Degree of spin polarisation near the Fermi level, density of states near the Fermi level and maximum atomic spin moment of crystals that contain cobalt, a worked exercise

Consider the following 13 crystals that contain cobalt. Their degree of spin polarisation near the Fermi level, density of states near the Fermi level and maximum atomic spin moment were calculated using SIESTA at the vdW-DF level, and the results are given in the table. The crystal structures had been relaxed beforehand with PBEsol. The mean atomic mass is simply worked out from the formula, and so stands apart from the calculated values.

```
crystal              mean atomic mass (u)  degree of spin polarisation (%)  DOS within 0.2 eV of the Fermi level (states/eV per atom)  max. spin moment of an atom (μB)
Co3Ni4Cu3 (P3m1)                       60                             58.5                                                        0.9                             1.637
CoNi6 (C2/m)                           59                             76.3                                                        1.3                             1.650
CoNiRu (P2_1/m)                        73                             15.8                                                        1.5                             0.996
Co3Si2Ge (Cmmm)                        51                             49.3                                                        0.8                             0.529
CoNi2PtRu4 (P4/mmm)                    97                              8.7                                                        1.4                             1.158
CoNi2Cu4Pt (P4/mmm)                    78                             65.5                                                        1.2                             1.608
CoRu (Pm)                              80                              9.0                                                        1.4                             1.348
Fe2CoNi2 (R3m)                         58                             63.6                                                        1.1                             2.425
KNaCoF4 (I4mm)                         28                             99.8                                                        0.7                             2.669
AlCo2Ni (P2_1/m)                       51                             37.4                                                        0.9                             1.280
Fe3Co2Ni (P4/mmm)                      57                             74.0                                                        1.0                             2.709
AlCoCuRu (P4mm)                        63                             35.2                                                        1.2                             0.914
FeCo2Ni3 (P4mm)                        58                             67.4                                                        1.1                             2.525
```

Of all the crystals listed, KNaCoF4 has the highest degree of spin polarisation near the Fermi level (99.8 %) and CoNi2PtRu4 the lowest (8.7 %). As a general tendency, where the maximum atomic spin moment is larger, the degree of spin polarisation near the Fermi level is higher too. Compare CoRu with Co3Si2Ge. The maximum atomic spin moment of CoRu is larger (1.348 μB against 0.529 μB), while its degree of spin polarisation near the Fermi level is lower (9.0 % against 49.3 %). It should be borne in mind that such calculations cannot tell us whether every one of these crystals can be made. Some exist only on paper.